For 10 point defects in crystals that contain oxygen, defect formation energy, gap between filled and empty levels and maximum atomic spin moment were calculated with PBE using VASP 6.6.1. The results are given below.

```
crystal    crystal structure                                                                       defect  defect formation energy (eV)  gap between filled and empty levels (eV)  max. spin moment of an atom (μB)
AlGaO3                    Cm                                   Ga vacancy (6-fold site), cell of 29 atoms                         9.116                                       0.0                               0.4
MgZnO2                 P-4m2                                                 Mg vacancy, cell of 31 atoms                         8.093                                       0.0                               0.3
MgZn3O4                   Pm                                                 Mg vacancy, cell of 31 atoms                         7.963                                       0.0                               0.2
InCuO2              P6_3/mmc                                                 In vacancy, cell of 31 atoms                         5.679                                       0.0                               0.2
LaScAl2O6               Imm2                                                 Sc vacancy, cell of 39 atoms                        11.250                                       0.0                               0.3
MgAlInO4                 R3m                                                 In vacancy, cell of 27 atoms                         8.354                                       0.0                               0.5
LiCoO2                  R-3m  Co-on-Li antisite, +2% biaxial strain in the (0001) plane, cell of 28 atoms                         3.929                                       0.2                               1.9
LiPbIO                  C2/m                                             I interstitial, cell of 25 atoms                         1.089                                       0.3                               0.2
BaZnBO3F                 P-6                                                  F vacancy, cell of 27 atoms                         5.357                                       0.4                               0.1
SiO2                P4_2/mnm    F interstitial, +1.2% biaxial strain in the (001) plane, cell of 25 atoms                         5.122                                       1.0                               0.5
```

Defect formation energy ranges from 1.089 eV for the I interstitial in LiPbIO to 11.250 eV for the Sc vacancy in LaScAl2O6. Gap between filled and empty levels and defect formation energy tend to move in opposite directions in this table. Compare the F vacancy in BaZnBO3F (gap between filled and empty levels 0.4 eV, defect formation energy 5.357 eV) with the Co-on-Li antisite in LiCoO2 (gap between filled and empty levels 0.2 eV, defect formation energy 3.929 eV). Here the crystal with the larger gap between filled and empty levels has the higher defect formation energy. The 3 crystals that contain aluminium have a mean defect formation energy of 9.573 eV. The others have a mean of 5.319 eV. The defects carry no charge, and the pure elements serve as the reservoirs for exchanged atoms.